Band gap, energy above the bulk and mean nearest-neighbour distance of sheets that contain zinc

We calculated the band gap, energy above the bulk and mean nearest-neighbour distance for 13 sheets that contain zinc, using PBE+D3(BJ) in VASP 6.6.1, and collected the results in the table that follows.

| crystal | form | band gap (eV) | energy above the bulk (J/m²) | mean nearest-neighbour distance (Å) |
|---|---|---|---|---|
| Mg2ZnCl6 | 2 layers | 4.88 | 0.21 | 2.482 |
| MgZnCl4 | 3 layers | 4.37 | 0.21 | 2.479 |
| ZnCd2Cl6 | 2 layers | 3.84 | 0.20 | 2.553 |
| ZnSnBr6 | 2 layers | 1.93 | 0.21 | 2.631 |
| TiZnCl2O2 | 3 layers | 1.33 | 0.25 | 2.094 |
| ZnSnTe2 | single layer | 1.01 | 0.38 | 2.715 |
| Zn2PI | 4 layers | 0.93 | 0.33 | 2.405 |
| ZnSn3O4 | 3 layers | 0.88 | 0.46 | 2.123 |
| ZnSnSe2 | 4 layers | 0.00 | 0.45 | 2.564 |
| Zn2PBr | 4 layers | 0.00 | 0.32 | 2.363 |
| Zn2NCl | 3 layers | 0.00 | 0.37 | 2.055 |
| ZnSiGe2Te2 | 2 layers | 0.00 | 0.67 | 2.501 |
| TiZnSb2 | 4 layers | 0.00 | 0.59 | 2.651 |

ZnSnTe2 comes out with the largest mean nearest-neighbour distance in the table, 2.715 Å, while Zn2NCl has the smallest, 2.055 Å. In this table the energy above the bulk and the mean nearest-neighbour distance don't show any clear relation to each other.